## Computed band gaps of crystals of space group P6_3mc

For 10 crystals of space group P6_3mc, the band gaps given here were computed at the LDA level using GPAW. The geometries were taken from an earlier relaxation performed with r2SCAN. The mean atomic mass column follows from the formula of each crystal and is included for reference.

```
crystal   mean atomic mass (u)  band gap (eV)
HfSiC2                    57.6          1.058
Na6ZnSe4                  47.2          1.518
ZrSiC2                    35.8          0.695
K6ZnS4                    38.9          1.799
NbSiC2                    36.3          0.000
WSiC2                     59.0          0.000
TiSiC2                    25.0          0.968
ZnSe                      72.2          1.109
AlGaInP3                  50.7          0.898
CdPbSeS                  107.7          0.947
```

In the sequence TiSiC2 0.968 eV, ZrSiC2 0.695 eV, HfSiC2 1.058 eV, where a single element descends its group, the band gap is not monotonic. The mean atomic mass and the band gap appear to be unrelated for the crystals considered here.

Measured band gaps are usually larger than those calculated with LDA.